Calculations with LDA, carried out in SIESTA, gave the mean nearest-neighbour distance and density of 7 crystals of space group P-43m that contain tin shown in the table. The mean atomic mass column was determined from the composition alone and did not depend on the calculations. LDA usually gives volumes slightly smaller than measured, and so densities slightly too high.

| crystal | mean nearest-neighbour distance (Å) | density (g/cm³) | mean atomic mass (u) |
|---|---|---|---|
| CdSn3Te4 | 2.891 | 5.0 | 122.4 |
| Tl4SnS4 | 2.723 | 7.1 | 118.3 |
| Ti4PdPt3Sn4 | 2.631 | 9.9 | 113.2 |
| SiGe4Sn3 | 2.510 | 5.3 | 84.3 |
| Si5Sn3 | 2.458 | 4.2 | 62.1 |
| Ge3Sn4C | 2.412 | 5.9 | 88.1 |
| Si7Sn | 2.389 | 3.1 | 39.4 |

On the whole, the mean atomic mass and the mean nearest-neighbour distance rose together: crystals whose mean atomic mass was higher mostly also had a larger mean nearest-neighbour distance. An exception was Ge3Sn4C, whose mean atomic mass of 88.1 u exceeded the 84.3 u of SiGe4Sn3, while its mean nearest-neighbour distance of 2.412 Å was smaller than the 2.510 Å of SiGe4Sn3. The largest mean nearest-neighbour distance in the set belonged to CdSn3Te4, at 2.891 Å, while Si7Sn had the smallest mean nearest-neighbour distance, at 2.389 Å.